Results table: mean nearest-neighbour distance and surface energy of films that contain indium

Calculated with MACE-MPA-0 in MACE, the mean nearest-neighbour distance and surface energy of 19 films that contain indium are collected in the table below.

| crystal | crystal structure | film | mean nearest-neighbour distance (Å) | surface energy (J/m²) |
|---|---|---|---|---|
| GaInCu2O4(11-20) | P-3m1 | 6.3 Å | 1.8873 | 0.64 |
| InCu3O2(100) | P2 | 13.7 Å | 1.9174 | 0.43 |
| Ga2InN3(010) | Imm2 | 5.0 Å | 1.9247 | 1.46 |
| YAl2InN4(11-20) | P3m1 | 6.8 Å | 1.9345 | 0.90 |
| GaIn3N4(010) | Cm | 3.4 Å | 1.9700 | 0.98 |
| InN(11-20) | wurtzite | 7.1 Å | 2.1345 | 1.29 |
| Sc2InN3(10-10) | P-3m1 | 14.0 Å | 2.1601 | 2.27 |
| GaInP2(11-20) | P3m1 | 4.0 Å | 2.3620 | 0.48 |
| Al2GaIn2As5(11-20) | R3m | 4.1 Å | 2.4885 | 0.47 |
| LiInSe2(110) | I-42d | 8.4 Å | 2.5397 | 0.39 |
| In2S3(11-20) | R-3c | 9.9 Å | 2.5443 | 0.40 |
| GaIn3As4(11-20) | R3m | 10.8 Å | 2.5854 | 0.47 |
| InSb2P3(11-20) | P-6m2 | 4.7 Å | 2.5987 | 0.15 |
| In2NiCu2Au(11-20) | P3m1 | 4.4 Å | 2.6041 | 0.67 |
| NaInSe2(11-20) | R-3m | 4.0 Å | 2.7026 | 0.20 |
| GaIn2Sb3(010) | Imm2 | 20.7 Å | 2.7493 | 0.41 |
| InAu3Sb2(110) | I4/mmm | 11.2 Å | 2.8063 | 0.29 |
| InSb(10-10) | wurtzite | 8.1 Å | 2.8228 | 0.36 |
| GaInSb2(010) | Cm | 5.8 Å | 2.9244 | 0.19 |

Surface energy ranges from 0.15 J/m² for InSb2P3(11-20) up to 2.27 J/m² for Sc2InN3(10-10). Where mean nearest-neighbour distance is larger, surface energy is usually lower. One exception: Sc2InN3(10-10) has the larger mean nearest-neighbour distance (2.1601 Å against 1.8873 Å for GaInCu2O4(11-20)), yet its surface energy (2.27 J/m²) is higher than that of GaInCu2O4(11-20) (0.64 J/m²). The same break in the pattern appears for In2NiCu2Au(11-20) and InCu3O2(100). In2NiCu2Au(11-20)'s mean nearest-neighbour distance is larger, at 2.6041 Å against 1.9174 Å, whereas In2NiCu2Au(11-20)'s surface energy is higher, at 0.67 J/m² against 0.43 J/m². With a mean nearest-neighbour distance of 2.1345 Å for InN(11-20) and 2.1601 Å for Sc2InN3(10-10), the two are close in mean nearest-neighbour distance. Their surface energies, 1.29 J/m² and 2.27 J/m², are not. The 5 crystals that contain nitrogen have a mean surface energy of 1.38 J/m². The others average 0.40 J/m².